This table lists 9 films that contain manganese with their surface energy and mean nearest-neighbour distance. All values were calculated with SevenNet-l3i5 in SevenNet.

| crystal | crystal structure | film | surface energy (J/m²) | mean nearest-neighbour distance (Å) |
|---|---|---|---|---|
| MnTe(11-20) | NiAs type | 6.3 Å | 0.5 | 2.77 |
| MnGaGe(100) | P4/nmm | 3.9 Å | 0.9 | 2.56 |
| TaMnAlIr(110) | F-43m | 6.4 Å | 1.7 | 2.55 |
| TaMn2Al(110) | Heusler | 8.4 Å | 1.9 | 2.55 |
| Mn2FeSn(100) | Ama2 | 4.2 Å | 1.0 | 2.50 |
| Ti2MnCo(110) | P4/mmm | 4.2 Å | 2.0 | 2.47 |
| MnFe6(001) | C2/m | 5.6 Å | 2.3 | 2.43 |
| YMnSi(100) | P4/nmm | 7.8 Å | 1.6 | 2.42 |
| MnFeNi(11-20) | P3m1 | 4.9 Å | 2.2 | 2.28 |

Crystals with a larger mean nearest-neighbour distance mostly have a lower surface energy, though not every pair follows this. One exception is TaMn2Al(110): its mean nearest-neighbour distance is larger than that of YMnSi(100) (2.55 Å against 2.42 Å), yet its surface energy is higher, at 1.9 J/m² against 1.6 J/m². With mean nearest-neighbour distance values of 2.56 Å and 2.55 Å, MnGaGe(100) and TaMn2Al(110) are almost alike in this respect. Their surface energy, however, differs clearly, at 0.9 J/m² and 1.9 J/m². At the top end of the surface energy range stands MnFe6(001) with 2.3 J/m². The bottom end is MnTe(11-20) with 0.5 J/m².